## Young's modulus and volume per atom of crystals of space group C2 that contain germanium

We run PET-OMAD-S calculations in UPET on 8 crystals of space group C2 that contain germanium and collect their Young's modulus and volume per atom in the table below.

```
crystal	Young's modulus (GPa)	volume per atom (Å³)
Si8GeSn3	91	23.4
TiNbSi3Ge	262	14.5
TiTaSi3Ge	270	14.5
Si11Ge	125	20.2
NaLiGe2	32	20.1
TiVSi3Ge	266	13.5
K4Na4SiGe3As8	20	27.6
Ge4Sn5PbC2	68	24.3
```

TiTaSi3Ge has the highest Young's modulus in the table, 270 GPa, and K4Na4SiGe3As8 has the lowest, 20 GPa. If we compare any two crystals, the one with the higher Young's modulus most often has the smaller volume per atom. Take Si8GeSn3 and NaLiGe2. The Young's modulus of Si8GeSn3 is higher, 91 GPa against 32 GPa, but its volume per atom, 23.4 Å³, is larger than that of NaLiGe2, 20.1 Å³. If we split the table, the 3 crystals that contain titanium average 266 GPa in Young's modulus, while the rest average 67 GPa.